Listed are 7 cobalt-doped crystals and their change in volume per atom and distance to the site's neighbours. The calculations used PET-OMAD-S and were carried out in UPET.

\begin{tabular}{lrrrr}
\hline
crystal & crystal structure & defect & change in volume (\%) & mean distance to neighbours (Å) \\
\hline
Zn6Ni5Au & Pmmm & Co-doped, cell of 24 atoms & -0.181 & 2.55 \\
NiSi3P4 & I-42m & Co-doped, cell of 32 atoms & -0.213 & 2.10 \\
Al4CuPt3 & R3 & Co-doped, cell of 32 atoms & -0.725 & 2.50 \\
VIr & P4/mmm & Co-doped, cell of 32 atoms & -0.867 & 2.62 \\
Ti2ZnPd & P4/mmm & Co-doped, −1\% biaxial strain in the (001) plane, cell of 32 atoms & -0.997 & 2.85 \\
PdTe2 & Pa-3 & Co-doped, cell of 24 atoms & -1.950 & 2.57 \\
PdSe2 & Pa-3 & Co-doped, cell of 24 atoms & -2.665 & 2.39 \\
\hline
\end{tabular}

No clear trend links the distances to the site's neighbours to the changes in volume per atom in these data. Co-doped Zn6Ni5Au has the largest change in volume per atom in the table, -0.181 %. The smallest change in volume per atom belongs to Co-doped PdSe2, at -2.665 %. The 3 crystals that contain palladium have a mean change in volume per atom of -1.871 %. For the others, the mean is -0.496 %.